Crystals that contain caesium: minimum direct gaps

The table lists the minimum direct gaps of 10 crystals that contain caesium, as calculated with TASK in GPAW. Structural relaxation was carried out in advance with r2SCAN. The mean atomic mass is not a result of the calculations but follows directly from the formula.

| crystal | structure | mean atomic mass (u) | minimum direct gap (eV) |
|---|---|---|---|
| CsPbI3 | P4/mbm | 144 | 2.55 |
| CsSnBr3 | cubic perovskite | 98 | 1.30 |
| Cs3TeF | Pm-3m | 109 | 4.15 |
| CsI | CsCl type | 130 | 6.40 |
| Cs2NaYF6 | Fm-3m | 49 | 10.22 |
| Cs3LuBr6 | Fm-3m | 105 | 6.58 |
| CsCaF3 | cubic perovskite | 46 | 10.71 |
| Cs2NaYBr6 | Fm-3m | 86 | 5.76 |
| CsPbI3 | Cmcm | 144 | 3.65 |
| CsCaBr3 | cubic perovskite | 83 | 6.77 |

- The minimum direct gap ranges from 1.30 eV for CsSnBr3 to 10.71 eV for CsCaF3.
- Crystals with a higher mean atomic mass tend to have a smaller minimum direct gap.
- This tendency is not followed by CsI and CsSnBr3. Although CsI has the higher mean atomic mass (130 u against 98 u), its minimum direct gap is larger (6.40 eV against 1.30 eV).
- For Cs3LuBr6 relative to Cs2NaYBr6, too, the tendency is not observed. With 105 u against 86 u, the mean atomic mass of Cs3LuBr6 is higher, whereas its minimum direct gap of 6.58 eV is larger than the value of 5.76 eV found for Cs2NaYBr6.
- When the 3 crystals that contain fluorine are taken separately, their mean minimum direct gap is 8.36 eV, against 4.72 eV for all others.